### Crystals that contain germanium: effective electron mass and band gap

Using CP2K 2026.2 with PBEsol, we obtained the effective electron mass and band gap of 6 crystals that contain germanium, listed in the table below. All crystals entered the calculations in structures previously relaxed with HSE06. The mean atomic mass listed here is derived from the formula rather than calculated.

```
crystal     structure  mean atomic mass (u)  electron mass (mₑ)  band gap (eV)
Ca2Ge3O8         C2/m                  32.8                 0.4           3.11
Zn2GeSnO6          R3                  41.8                 0.2           1.83
Si2GeSn3N8         Cm                  42.6                 0.3           1.28
SiGe2Sn3N8         Cm                  45.8                 0.2           0.89
Cd4SiGeO8        P2/m                  48.5                 0.2           0.74
Ge3Sn3N8         Imm2                  49.0                 0.1           0.70
```

The table shows a tendency for the band gap to rise along with the effective electron mass. An exception appears between Si2GeSn3N8 (effective electron mass 0.3 mₑ, band gap 1.28 eV) and Zn2GeSnO6 (effective electron mass 0.2 mₑ, band gap 1.83 eV). The effective electron mass is larger for Si2GeSn3N8, but its band gap is smaller. The effective electron mass spans from 0.1 mₑ for Ge3Sn3N8 to 0.4 mₑ for Ca2Ge3O8.